The table lists density of states near the Fermi level and surface energy for 9 films that contain gold. All values were calculated at the PBE level with Quantum ESPRESSO.

| crystal | crystal structure | film | DOS within 0.2 eV of the Fermi level (states/eV per atom) | surface energy (J/m²) |
|---|---|---|---|---|
| ScAu2(001) | I4/mmm | 17.6 Å | 0.57 | 1.382 |
| ZnAu(110) | CsCl type | 6.7 Å | 0.40 | 0.746 |
| CuAu(110) | P4/mmm | 4.0 Å | 0.34 | 1.108 |
| AuPdSn2(11-20) | P-3m1 | 8.5 Å | 0.54 | 0.777 |
| ScMnAu4(010) | C2/m | 5.4 Å | 0.64 | 1.362 |
| CuAu4(001) | C2/m | 11.7 Å | 0.31 | 0.756 |
| In2Au3Bi(010) | C2/m | 10.8 Å | 0.37 | 0.223 |
| AuPt(10-10) | R-3m | 5.8 Å | 1.03 | 1.264 |
| SrAu2(11-20) | P6/mmm | 9.6 Å | 0.32 | 0.701 |

Of all entries, ScAu2(001) has the highest surface energy, 1.382 J/m². In2Au3Bi(010) has the lowest one, 0.223 J/m². On the whole, the density of states near the Fermi level is higher in crystals whose surface energy is higher. CuAu4(001) breaks the pattern when set beside In2Au3Bi(010). Its surface energy is higher (0.756 J/m² against 0.223 J/m²). Its density of states near the Fermi level, however, is lower (0.31 states/eV per atom against 0.37 states/eV per atom).